### Table of maximum shift of a host atom and defect formation energy for point defects in crystals that contain gallium

Here are 13 point defects in crystals that contain gallium with their maximum shift of a host atom and defect formation energy, calculated with PET-OMAD-S+D3(BJ) using UPET.

<table>
<tr><th>crystal</th><th>crystal structure</th><th>defect</th><th>max. shift of a host atom (Å)</th><th>defect formation energy (eV)</th></tr>
<tr><td>Ga4Te3S</td><td>P3m1</td><td>Te-on-S antisite, −2% biaxial strain in the (0001) plane, cell of 32 atoms</td><td>0.149</td><td>0.575</td></tr>
<tr><td>GaInN2</td><td>R3m</td><td>In-on-Ga antisite, cell of 28 atoms</td><td>0.164</td><td>0.948</td></tr>
<tr><td>GaB3SbAs3</td><td>Pmm2</td><td>B-on-As antisite (site 2 of 3), cell of 32 atoms</td><td>0.361</td><td>0.971</td></tr>
<tr><td>AlGa2InS6</td><td>R3</td><td>In interstitial, cell of 31 atoms</td><td>0.497</td><td>1.502</td></tr>
<tr><td>GaInS2</td><td>P-3m1</td><td>S-on-Ga antisite, +0.75% biaxial strain in the (0001) plane, cell of 32 atoms</td><td>0.606</td><td>1.811</td></tr>
<tr><td>AlGaInSb3</td><td>P3m1</td><td>Sb interstitial, cell of 25 atoms</td><td>2.156</td><td>1.833</td></tr>
<tr><td>AlGa2AsP2</td><td>Cm</td><td>Al interstitial, cell of 37 atoms</td><td>0.156</td><td>2.267</td></tr>
<tr><td>Al2GaInSe6</td><td>R3</td><td>Se vacancy (site 1 of 2), cell of 29 atoms</td><td>1.328</td><td>2.346</td></tr>
<tr><td>GaCuSe2</td><td>I-42d</td><td>Se vacancy, cell of 31 atoms</td><td>0.623</td><td>2.632</td></tr>
<tr><td>AlGa2InO6</td><td>R3</td><td>Ga-on-Al antisite, cell of 40 atoms</td><td>0.064</td><td>2.865</td></tr>
<tr><td>Al3Ga2Sb5</td><td>R3m</td><td>Sb vacancy (site 2 of 5), cell of 29 atoms</td><td>0.749</td><td>3.100</td></tr>
<tr><td>Ga3AlAs4</td><td>P3m1</td><td>Ga vacancy (site 3 of 3), cell of 31 atoms</td><td>0.374</td><td>3.231</td></tr>
<tr><td>AlGaInP3</td><td>Imm2</td><td>P vacancy (next to 2 Al and 2 Ga), cell of 29 atoms</td><td>0.230</td><td>3.459</td></tr>
</table>

In terms of defect formation energy, the range runs from 0.575 eV for the Te-on-S antisite in Ga4Te3S up to 3.459 eV for the P vacancy in AlGaInP3. For these crystals, the defect formation energy does not follow the maximum shift of a host atom in any obvious way.